This entry collects band gaps for 20 crystals that contain sodium. The values come from PBEsol+D3(BJ) calculations carried out in GPAW. Structural relaxation was carried out separately, with PBEsol, before these values were calculated. Mean atomic masses are taken from the chemical formula rather than from the calculations. With PBEsol+D3(BJ), calculated band gaps typically fall short of the measured ones.

| crystal | structure | band gap (eV) | mean atomic mass (u) |
|---|---|---|---|
| NaLiCu2O2 | Immm | 1.48 | 31.5 |
| RbNaLi2O2 | Pmn2_1 | 1.63 | 25.7 |
| Na4H3F | P4/mmm | 3.79 | 14.2 |
| Na2BeSnSe4 | I-42m | 0.30 | 61.2 |
| NaSb2 | cubic Laves | 0.00 | 88.8 |
| NaP2HO6 | R32 | 1.68 | 18.2 |
| NaLaMg4As4 | P2/m | 0.83 | 55.9 |
| NaLiH4N2 | Fdd2 | 2.19 | 7.7 |
| NaCdSb | Pnma | 0.00 | 85.7 |
| NaAuTe | P6_3/mmc | 0.00 | 115.9 |
| NaLiIn4Ag2S8 | C2 | 1.09 | 60.1 |
| Na4HgP2 | R-3m | 0.93 | 50.6 |
| NaGaO2 | P6_3/mmc | 1.27 | 31.2 |
| Na4ZnCdS4 | I222 | 1.99 | 39.8 |
| NaTlO | P6_3mc | 0.84 | 81.1 |
| NaLiCu2Se2 | Immm | 0.80 | 52.5 |
| Na3Sb | Pmm2 | 0.00 | 47.7 |
| Na5InS4 | P2_1/m | 1.97 | 35.8 |
| NaLiTe2 | P6_3/mmc | 0.00 | 71.3 |
| Na2CdS2 | Ibam | 1.70 | 44.5 |

The band gap and the mean atomic mass tend to move in opposite directions across the table. NaTlO does not follow this pattern: its mean atomic mass is higher than that of Na3Sb (81.1 u against 47.7 u), yet its band gap is larger (0.84 eV against 0.00 eV). Likewise, Na4ZnCdS4 has a higher mean atomic mass than RbNaLi2O2 (39.8 u and 25.7 u respectively), although its band gap, 1.99 eV, is larger than the 1.63 eV found for RbNaLi2O2. Splitting the table, the 3 crystals that contain hydrogen give a mean band gap of 2.55 eV, while the others give 0.87 eV.